Gap between filled and empty levels and maximum atomic spin moment for a set of point defects in crystals that contain fluorine

Listed below are the gap between filled and empty levels and maximum atomic spin moment of 7 point defects in crystals that contain fluorine, as calculated with SCAN in VASP 6.6.1. The geometries come from an earlier relaxation with r2SCAN.

```
crystal  crystal structure                      defect  gap between filled and empty levels (eV)  max. spin moment of an atom (μB)
CaMgF4              I4_1md  Au-doped, cell of 24 atoms                                       1.5                             0.681
SrF2              fluorite  Ag-doped, cell of 24 atoms                                       1.2                             0.653
BaIF                P4/nmm                       25% S                                       1.0                             0.523
KIF4                I4/mcm   S-doped, cell of 24 atoms                                       2.3                             0.448
Y2PF3                 Cmmm  Si-doped, cell of 24 atoms                                       1.0                             0.223
AlF3                  R-3c  Cd-doped, cell of 32 atoms                                       0.0                             0.188
LiAsF6                 R-3  Si-doped, cell of 32 atoms                                       0.0                             0.154
```

Crystals with a larger gap between filled and empty levels mostly have a larger maximum atomic spin moment as well, though the rule does not hold for every pair. One exception is S-doped KIF4: its gap between filled and empty levels is larger than that of Ag-doped SrF2 (2.3 eV against 1.2 eV), yet its maximum atomic spin moment is smaller, at 0.448 μB against 0.653 μB.